Crystals of space group P-6: volume per atom and density

The table lists 18 crystals of space group P-6. For each crystal it gives the volume per atom and density. All values were calculated with r2SCAN in VASP.

| crystal | volume per atom (Å³) | density (g/cm³) |
|---|---|---|
| Pt6SiSn2 | 16.8 | 15.742 |
| Na3Ga2Tl3N6 | 15.6 | 6.874 |
| Mn3Fe3Sb2P | 14.6 | 7.647 |
| Ti3Co3Si2Ge | 13.0 | 6.396 |
| TaNbC2 | 12.2 | 10.108 |
| TaNb5C6 | 12.2 | 8.125 |
| HfMoCN | 11.9 | 10.500 |
| ZrMoN2 | 11.8 | 7.601 |
| NbAlC2 | 11.6 | 5.139 |
| HfMoN2 | 11.5 | 10.916 |
| Si3Ge3N8 | 11.3 | 4.338 |
| TaNb4VN6 | 11.1 | 8.578 |
| WMoN2 | 10.9 | 11.710 |
| TaVC2 | 10.7 | 9.886 |
| TiMoN2 | 10.5 | 6.769 |
| NaScF4 | 10.5 | 3.789 |
| TaVN2 | 10.3 | 10.461 |
| TaV4WC6 | 9.9 | 8.979 |

No clear link between the density and the volume per atom appears in this table. The density follows from two numbers. One is the mean atomic mass in u. The other is the volume per atom in Å³. Their ratio times 1.6605 is the density in g/cm³. Pt6SiSn2 has the largest volume per atom in the table, at 16.8 Å³. TaV4WC6 has the smallest, at 9.9 Å³.